This table collects lattice parameter a and lattice parameter b for 9 crystals of space group P-1 that contain oxygen, each calculated with PBE in CP2K 2026.2.

```
crystal       a (Å)  b (Å)
Si2GeSnO8      4.49   5.26
ZrTi2SiO8      4.63   5.46
ZrTi2NbO8      4.78   5.67
Ta2NbWO8       4.97   5.70
Zr7P4O8        6.52   6.73
Zr7As4O8       6.61   6.85
Ba2ZrHfAg4O8   6.60   6.99
Ba3Ge2B6O16    5.18   7.82
CaAl2Ga2O7     5.60   7.97
```

As a rule, the entries with a larger lattice parameter a are also those with a larger lattice parameter b. The trend does not hold for Zr7As4O8 and CaAl2Ga2O7. Although the lattice parameter a of Zr7As4O8 is larger (6.61 Å versus 5.60 Å), its lattice parameter b is smaller (6.85 Å versus 7.97 Å). The tendency also fails for Zr7P4O8 and Ba3Ge2B6O16. Although Zr7P4O8 has the larger lattice parameter a of the two (6.52 Å versus 5.18 Å), its lattice parameter b is smaller: 6.73 Å against 7.82 Å. CaAl2Ga2O7 and Si2GeSnO8 mark the two ends of the range in lattice parameter b, with 7.97 Å and 5.26 Å.